Listed below are the elastic constant C11 and elastic constant C44 of 10 crystals of space group P-6m2, as calculated with PET-OMat-S in UPET 0.3.1.

| crystal | C11 (GPa) | C44 (GPa) |
|---|---|---|
| CaLiGa | 53 | 15.48 |
| Ag2AuPd | 163 | 25.58 |
| Al6CoCu | 132 | 25.79 |
| Sc2CuSiN4 | 177 | 51.23 |
| La2AlGaNi8 | 183 | 54.02 |
| Co2NiIr | 373 | 85.28 |
| Fe5Ni | 296 | 99.72 |
| Cr5W2N7 | 511 | 104.06 |
| Sc5GaN6 | 217 | 119.46 |
| Nb4VN5 | 575 | 184.50 |

Of all crystals here, CaLiGa comes out with the lowest elastic constant C44, 15.48 GPa. At the other end is Nb4VN5, with 184.50 GPa. Crystals with a higher elastic constant C11 mostly have a higher elastic constant C44 as well. Co2NiIr and Sc5GaN6 go against this tendency. With an elastic constant C11 of 373 GPa, Co2NiIr is above Sc5GaN6 (217 GPa), while the elastic constant C44 of Co2NiIr, 85.28 GPa, is lower than that of Sc5GaN6, 119.46 GPa. If you take only the 4 crystals that contain nitrogen, the mean elastic constant C44 is 114.81 GPa, compared with 50.98 GPa for the rest.